### Properties of point defects in crystals that contain oxygen: change in volume per atom and distance to the site's neighbours

The following entries cover 13 point defects in crystals that contain oxygen. Their change in volume per atom and distance to the site's neighbours are calculated values, obtained with SevenNet-l3i5 in SevenNet.

| crystal | crystal structure | defect | change in volume (%) | mean distance to neighbours (Å) |
|---|---|---|---|---|
| SrTiO3 | I4/mcm | 25% Bi | 2.6 | 2.83 |
| PtRu3O8 | Cmmm | 12.5% N | 0.2 | 1.98 |
| AlIn3O6 | R3 | 8.33% Ge | -1.2 | 2.01 |
| YVO4 | I4_1/amd | Nb-doped, cell of 36 atoms | 1.5 | 1.86 |
| LiLa2FeO6 | R-3 | F-doped, cell of 40 atoms | 2.3 | 2.11 |
| GeSnO4 | Cmmm | P-doped, cell of 24 atoms | 6.5 | 2.29 |
| MgIn4CdO8 | F-43m | 6.25% H | 0.0 | 2.23 |
| Zr3HfO8 | Pmm2 | 12.5% N | 1.3 | 2.14 |
| CoPtO2 | R-3m | Fe-doped, cell of 28 atoms | 1.7 | 1.99 |
| BPO4 | I-4 | As-doped, cell of 30 atoms | 1.8 | 1.71 |
| Cs2Al2As2O7 | Imm2 | N-doped, cell of 26 atoms | 0.3 | 1.79 |
| Li2TaNbO6 | R3 | Mo-doped, cell of 40 atoms | -0.4 | 2.01 |
| Ba3Ti2TaO9 | P-3m1 | F-doped, cell of 30 atoms | 1.2 | 2.22 |

The change in volume per atom is largest for P-doped GeSnO4 and smallest for AlIn3O6 with 8.33% Ge, the two values being 6.5 % and -1.2 %. Across the table, the distance to the site's neighbours does not follow the change in volume per atom in any evident way.